Here we compare 11 films with (11-20) faces. For each, the table gives the work function, band gap and mean nearest-neighbour distance. These were calculated with PBE, using Quantum ESPRESSO.

\begin{tabular}{lrrrrr}
\hline
crystal & crystal structure & film & work function (eV) & band gap (eV) & mean nearest-neighbour distance (Å) \\
\hline
WN(11-20) & WC type & 7.2 Å & 4.53 & 0.000 & 2.14 \\
CoPd(11-20) & R-3m & 8.0 Å & 4.56 & 0.000 & 2.51 \\
AgAu(11-20) & WC type & 5.8 Å & 4.57 & 0.000 & 2.78 \\
MoN(11-20) & WC type & 4.3 Å & 4.10 & 0.000 & 2.09 \\
VNiF(11-20) & R3m & 6.6 Å & 3.91 & 0.000 & 2.12 \\
ScTiCN(11-20) & R3m & 7.8 Å & 3.73 & 0.000 & 2.09 \\
AlAg(11-20) & R-3m & 10.4 Å & 4.24 & 0.000 & 2.76 \\
Ti2O(11-20) & CdI2 type & 6.0 Å & 3.16 & 0.000 & 2.03 \\
RuMo(11-20) & WC type & 8.3 Å & 4.16 & 0.000 & 2.59 \\
AuPd(11-20) & R-3m & 5.7 Å & 5.15 & 0.000 & 2.78 \\
VWN2(11-20) & P-6m2 & 4.2 Å & 4.15 & 0.000 & 2.02 \\
\hline
\end{tabular}

Compare AlAg(11-20) with AuPd(11-20). The mean nearest-neighbour distance is almost equal, 2.76 Å against 2.78 Å. The work function, however, is 4.24 eV against 5.15 eV. Crystals with a larger mean nearest-neighbour distance mostly have a larger work function as well. This is a tendency, not a strict rule. One exception is ScTiCN(11-20) against VWN2(11-20). ScTiCN(11-20) has the larger mean nearest-neighbour distance (2.09 Å against 2.02 Å). Yet its work function is smaller: 3.73 eV against 4.15 eV. Likewise, compare AlAg(11-20) with CoPd(11-20). The mean nearest-neighbour distance of AlAg(11-20) is 2.76 Å, and that of CoPd(11-20) is 2.51 Å. The larger mean nearest-neighbour distance belongs to AlAg(11-20). The work function of AlAg(11-20) is nevertheless smaller, with 4.24 eV against 4.56 eV.